Here we look at 17 crystals that contain bismuth. For each one the table gives density and mean nearest-neighbour distance, calculated with LDA using the unnamed plane-wave code.

| crystal | structure | density (g/cm³) | mean nearest-neighbour distance (Å) |
|---|---|---|---|
| AlFe2BiO6 | R3 | 7.3 | 1.93 |
| LuAl2BiO6 | P4/mmm | 9.0 | 1.97 |
| BiFeO3 | R3c | 9.5 | 2.00 |
| Ga2BiN3 | P3m1 | 8.0 | 2.02 |
| Ca2TaBiO6 | I4/m | 6.9 | 2.09 |
| LuSc2BiO6 | P4/mmm | 7.7 | 2.12 |
| YBiTeO2 | I4mm | 8.1 | 2.46 |
| Ga2BiAs | R3m | 6.7 | 2.50 |
| AlGaBiAs | R3m | 6.0 | 2.51 |
| LaBiSe2O | P4/nmm | 7.3 | 2.58 |
| AlGa2InBi3As | Cm | 6.8 | 2.60 |
| ZnBi | Pbca | 9.0 | 2.64 |
| Bi2S3 | R-3 | 6.2 | 2.77 |
| GaBi | NiAs type | 9.3 | 2.93 |
| Bi2Te2Se | R-3m | 8.1 | 3.03 |
| GaBi | CsCl type | 9.7 | 3.14 |
| In5Bi3 | I4/mcm | 9.2 | 3.16 |

For the density, the two ends of the range are GaBi (CsCl type) and AlGaBiAs. GaBi (CsCl type) sits at the top with 9.7 g/cm³, and AlGaBiAs sits at the bottom with 6.0 g/cm³. The density and the mean nearest-neighbour distance show no clear relation in this table. Although Ca2TaBiO6 and AlGa2InBi3As agree closely in density (6.9 g/cm³ against 6.8 g/cm³), they differ clearly in mean nearest-neighbour distance. The values are 2.09 Å and 2.60 Å.